**Results for point defects in crystals that contain zinc: maximum gap near the Fermi level and change in volume per atom**

The maximum gap near the Fermi level and change in volume per atom of 9 point defects in crystals that contain zinc were computed with PBE. Quantum ESPRESSO 7.5 was used for all runs, and the table shows the results.

```
crystal     crystal structure                      defect  max. gap near the Fermi level (eV)  change in volume (%)
ZnCO3                    R-3c  Sb-doped, cell of 40 atoms                                3.03                  5.83
ZnSnO3                   C2/m                      25% Ga                                1.84                 −2.13
ZnAl4CdO8               F-43m                      25% Ge                                1.73                  5.26
Mg6ZnSnO8                C2/m                    16.7% Al                                1.34                  1.39
InGaZnO4                  R3m                      25% Si                                1.16                 −0.36
MgZn4O5                    Cm  Ga-doped, cell of 30 atoms                                1.06                  0.75
ZnS                    P6_3mc                    16.7% Cl                                0.77                  5.48
MgZnCd2Te4                I-4                      25% Bi                                0.47                  1.62
MgZn4CdO6                P3m1  In-doped, cell of 36 atoms                                0.28                  2.06
```

The maximum gap near the Fermi level does not follow the change in volume per atom in any clear way here. At the top of the range in change in volume per atom is Sb-doped ZnCO3, with 5.83 %. At the bottom is ZnSnO3 with 25% Ga, with −2.13 %.